For 12 crystals of two elements, the volume per atom and density of states near the Fermi level given here were calculated with PBEsol, using CP2K 2026.2.

```
crystal     structure  volume per atom (Å³)  DOS within 0.2 eV of the Fermi level (states/eV per atom)
GaBi      zinc blende                  32.6                                                      0.118
Hg2Ir          P4/mmm                  21.2                                                      0.475
TiS2           rutile                  19.1                                                      0.147
Al2Rh    antifluorite                  16.6                                                      0.480
TiAl4          I4/mmm                  16.3                                                      0.485
AlAu2          I4/mmm                  16.2                                                      0.240
TiAl3            Cmmm                  16.1                                                      0.564
TaS           WC type                  15.0                                                      0.593
AlPt             R-3m                  14.7                                                      0.281
CuPt2          I4/mmm                  14.0                                                      1.238
IrRu3           P-6m2                  13.5                                                      0.745
CoS         NiAs type                  11.9                                                      0.808
```

Taken as a whole, the data suggest that a higher density of states near the Fermi level is usually accompanied by a smaller volume per atom. TiAl4 and AlPt illustrate that the relation is not strict: TiAl4 has the higher density of states near the Fermi level of the two (0.485 states/eV per atom against 0.281 states/eV per atom), yet the larger volume per atom (16.3 Å³ against 14.7 Å³). With 32.6 Å³, GaBi shows the largest volume per atom of the set, while CoS, with 11.9 Å³, shows the smallest.